Listed below are the volume per atom and density of 16 crystals that contain titanium, as calculated with AM05 in SIESTA. No calculation is involved in the mean atomic mass. It is fixed by the formula.

\begin{tabular}{lrrrr}
\hline
crystal & structure & volume per atom (Å³) & density (g/cm³) & mean atomic mass (u) \\
\hline
YZrHfTi & Cm & 22.62 & 7.461 & 101.6 \\
TiPtGe & half-Heusler & 17.36 & 10.062 & 105.2 \\
TiCoSb & half-Heusler & 16.39 & 7.718 & 76.2 \\
LaTiSeO2 & P4/mmm & 15.98 & 6.188 & 59.5 \\
TiTaRuW & F-43m & 15.27 & 13.963 & 128.4 \\
TiPtSi2 & Pmn2\_1 & 15.06 & 8.246 & 74.8 \\
Ti2TaSi2 & P4/mbm & 14.97 & 7.386 & 66.6 \\
Ba2ZrTiO6 & P4/mmm & 13.76 & 6.151 & 51.0 \\
BaTiO3 & P4mm & 12.83 & 6.037 & 46.6 \\
Sr2TiSnO6 & P4/mmm & 12.77 & 5.693 & 43.8 \\
ZrHfTi2O8 & P2 & 12.74 & 5.359 & 41.1 \\
LaTi2SbO6 & Cm & 12.24 & 6.139 & 45.2 \\
TiNi8Si6Ge & R3 & 11.57 & 6.804 & 47.4 \\
ZrTiWMoO8 & Pm & 11.45 & 6.609 & 45.6 \\
Ti2RuBiO6 & R3 & 11.40 & 7.306 & 50.2 \\
TiNbCN & P3m1 & 10.66 & 6.495 & 41.7 \\
\hline
\end{tabular}

The density is highest for TiTaRuW (13.963 g/cm³) and lowest for ZrHfTi2O8 (5.359 g/cm³). Crystals with a higher mean atomic mass mostly have a higher density as well. This does not hold for BaTiO3 and TiNbCN. The mean atomic mass of BaTiO3 is higher (46.6 u against 41.7 u), but its density of 6.037 g/cm³ is lower than the 6.495 g/cm³ of TiNbCN. BaTiO3 is less dense than TiNbCN even though its atoms are heavier. This comes down to volume per atom alone, with 12.83 Å³ for BaTiO3 against 10.66 Å³ for TiNbCN. Compare LaTiSeO2 with TiNi8Si6Ge as well: with 59.5 u against 47.4 u, LaTiSeO2 has the higher mean atomic mass, but with 6.188 g/cm³ against 6.804 g/cm³, its density is lower. More room per atom makes LaTiSeO2 the less dense of the two. Its volume per atom is 15.98 Å³, while that of TiNi8Si6Ge is 11.57 Å³, and this more than offsets the heavier atoms of LaTiSeO2. The mean density is 6.185 g/cm³ for the 8 crystals that contain oxygen and 8.517 g/cm³ for all others. A calculation of this kind doesn't tell us whether a crystal can be made. Some of the crystals listed here exist only on paper.